### Elemental crystals: density and mean nearest-neighbour distance

Values for density and mean nearest-neighbour distance of 9 elemental crystals come from SCAN calculations run in VASP.

```
crystal  structure  density (g/cm³)  mean nearest-neighbour distance (Å)
Sn             bcc             7.41                                3.258
Rh             fcc            12.67                                2.672
Sn             fcc             7.11                                3.398
Ta             bcc            17.16                                2.834
Pb             fcc            11.14                                3.522
Ru             bcc            12.37                                2.602
C         P4_32_12             3.58                                1.565
Ru            R-3m            12.51                                2.615
Mn             bcc             8.67                                2.391
```

There is no clear relation between the density and the mean nearest-neighbour distance in this table. At 3.522 Å, the mean nearest-neighbour distance of Pb is the largest here. The mean nearest-neighbour distance of C, 1.565 Å, is the smallest.